**Table of band gap, ionisation energy and surface energy for films with (100) faces that contain selenium**

Here 17 films with (100) faces that contain selenium are compared by their band gap, ionisation energy and surface energy, each value calculated with r2SCAN as implemented in VASP 6.6.1.

| crystal | crystal structure | film | band gap (eV) | ionisation energy (eV) | surface energy (J/m²) |
|---|---|---|---|---|---|
| BeAg2SnSe4(100) | I-4 | 8.8 Å | 1.2 | 5.09 | 0.7 |
| Cd3SeS2(100) | Imm2 | 8.4 Å | 2.0 | 6.16 | 0.4 |
| Cd5Se2S3(100) | I-4m2 | 4.2 Å | 2.3 | 6.00 | 0.4 |
| MgZn3CdSe5(100) | Imm2 | 6.1 Å | 2.1 | 5.85 | 0.5 |
| Pb4TeSeS2(100) | C2/m | 7.0 Å | 0.7 | 5.35 | 0.6 |
| Mg5Te3Se2(100) | C2/m | 18.3 Å | 1.7 | 5.37 | 0.4 |
| Ga2AgAsSe2(100) | I-4m2 | 4.0 Å | 0.3 | 4.54 | 0.4 |
| CdSeO4(100) | Pmn2_1 | 13.1 Å | 2.8 | 8.25 | 0.4 |
| CdCu2GeSe4(100) | I-42m | 5.7 Å | 1.0 | 5.44 | 0.7 |
| GaTlSe2(100) | I4/mcm | 11.9 Å | 1.0 | 6.01 | 0.2 |
| GaInAg2Se4(100) | I-4 | 12.0 Å | 0.7 | 5.89 | 0.6 |
| Cd2TeSe(100) | Pmn2_1 | 4.5 Å | 2.3 | 5.82 | 0.3 |
| Sn4PbTe4Se(100) | I4/mmm | 8.8 Å | 0.6 | 4.58 | 0.2 |
| Sn3TeSe2(100) | Immm | 8.7 Å | 0.6 | 4.48 | 0.2 |
| Zn5TeSe2S2(100) | Imm2 | 6.0 Å | 1.9 | 5.40 | 0.4 |
| Cd2SeS(100) | Pmn2_1 | 4.3 Å | 2.4 | 6.11 | 0.3 |
| Zn2CdSeS2(100) | I-4m2 | 4.0 Å | 2.7 | 6.03 | 0.4 |

At the top of the range stands CdSeO4(100), with an ionisation energy of 8.25 eV. At the bottom stands Sn3TeSe2(100), with 4.48 eV. Band gap and ionisation energy tend to move together here, a larger band gap mostly coming with a higher ionisation energy. Mg5Te3Se2(100) runs against this trend. Its band gap is larger than that of GaInAg2Se4(100) (1.7 eV against 0.7 eV), yet its ionisation energy is lower (5.37 eV against 5.89 eV).